In this example we consider 11 crystals of space group C2/m that contain selenium. For each of them the maximum zone-centre phonon frequency without LO shift, minimum optical phonon frequency, formation energy and volume per atom were calculated at the MACE-MPA-0 level using MACE 0.3.16, and the results are collected in the following table.

| crystal | max. phonon at Γ, no LO shift (cm⁻¹) | min. optical phonon at Γ (cm⁻¹) | formation energy (eV/atom) | volume per atom (Å³) |
|---|---|---|---|---|
| Ge4TeSeS2 | 184.00 | -76 | -0.157 | 22.450 |
| Ge3PbTe2Se2 | 156.88 | -73 | -0.214 | 26.858 |
| Sr4ScNbSe8 | 275.76 | -73 | -1.531 | 29.358 |
| Cr2FeSe2S2 | 265.64 | 77 | -0.462 | 17.828 |
| HfTi3Se8 | 234.64 | 41 | -1.019 | 22.882 |
| Mg6ZnGeSe8 | 284.56 | 38 | -0.999 | 21.034 |
| TlBiTeSe | 137.00 | 32 | -0.399 | 33.612 |
| Hg2Pb3Se5 | 133.74 | -41 | -0.350 | 28.042 |
| Li5TaSe5 | 352.02 | -70 | -1.011 | 21.337 |
| Sb4TeSeO4 | 423.05 | -94 | -0.926 | 18.533 |
| Pb5SeS4 | 213.52 | 20 | -0.549 | 27.850 |

Broadly speaking, the maximum zone-centre phonon frequency without LO shift decreases as the volume per atom increases in this set, so that a larger volume per atom generally means a lower maximum zone-centre phonon frequency without LO shift. The trend does not hold for Sr4ScNbSe8 and Ge4TeSeS2. Although the volume per atom of Sr4ScNbSe8 is larger (29.358 Å³ compared with 22.450 Å³), its maximum zone-centre phonon frequency without LO shift of 275.76 cm⁻¹ is higher than the 184.00 cm⁻¹ of Ge4TeSeS2.

In the table of phonon frequencies, a negative value should be read as an imaginary frequency. Such a frequency indicates that the structure is not stable in this form. These results do not settle whether each crystal can be made in practice. Some of the crystals considered here exist only on paper.